In this exercise we work with 10 films that contain germanium, whose electron affinity, ionisation energy and band gap were computed at the PBEsol level in GPAW.

| crystal | crystal structure | film | electron affinity (eV) | ionisation energy (eV) | band gap (eV) |
|---|---|---|---|---|---|
| Si3Ge4C(010) | Cm | 9.4 Å | 4.6 | 4.82 | 0.19 |
| SiGe4(100) | C2/m | 11.5 Å, H-capped | 3.6 | 4.55 | 0.91 |
| SiGe(100) | C2/m | 12.8 Å, H-capped | 3.7 | 4.50 | 0.78 |
| GeSnTe2(010) | Cm | 6.4 Å | 4.3 | 4.53 | 0.27 |
| Ge2Sn(10-11) | P-3m1 | 3.4 Å, H-capped | 4.1 | 4.83 | 0.75 |
| SiGe5(010) | Imm2 | 18.0 Å, H-capped | 3.8 | 4.29 | 0.54 |
| Ge2SnC3(010) | Imm2 | 20.0 Å, H-capped | 2.8 | 4.22 | 1.44 |
| Ge2SeS(010) | Cm | 9.6 Å | 4.2 | 4.70 | 0.55 |
| GeSe(11-20) | R3m | 9.8 Å | 4.2 | 4.74 | 0.49 |
| ZrGeO4(001) | – | 10 Å, O at the surface | 3.7 | 7.53 | 3.84 |

As a rule, though not without exceptions, a larger electron affinity goes with a smaller band gap in this table. Compare ZrGeO4(001) with SiGe4(100). With 3.7 eV against 3.6 eV, ZrGeO4(001) has the larger electron affinity, and still its band gap is larger: 3.84 eV against 0.91 eV. At the top of the range stands Si3Ge4C(010), with an electron affinity of 4.6 eV. At the bottom stands Ge2SnC3(010), with 2.8 eV.